# Calculated effective electron mass and density of crystals of three elements

The effective electron mass and density of 8 crystals of three elements were calculated with HSE06 in VASP, and the results are collected in the following table.

```
crystal           electron mass (mₑ)  density (g/cm³)
MgGeSb2 (I-42d)                  0.1             4.52
GaAuS2 (I-42d)                   0.1             6.47
MgZn3Se4 (P-4m2)                 0.1             4.66
Hg3PbTe4 (P-43m)                 0.2             7.10
AlAuS2 (R-3m)                    0.3             6.17
Cs2Sn2O3 (R-3m)                  0.3             4.91
AlCuO2 (R-3m)                    0.7             5.09
LaCuO2 (R-3m)                    0.7             5.38
```

The density is highest for Hg3PbTe4, at 7.10 g/cm³, and lowest for MgGeSb2, at 4.52 g/cm³. If we compare the density with the effective electron mass, no clear pattern emerges from these crystals.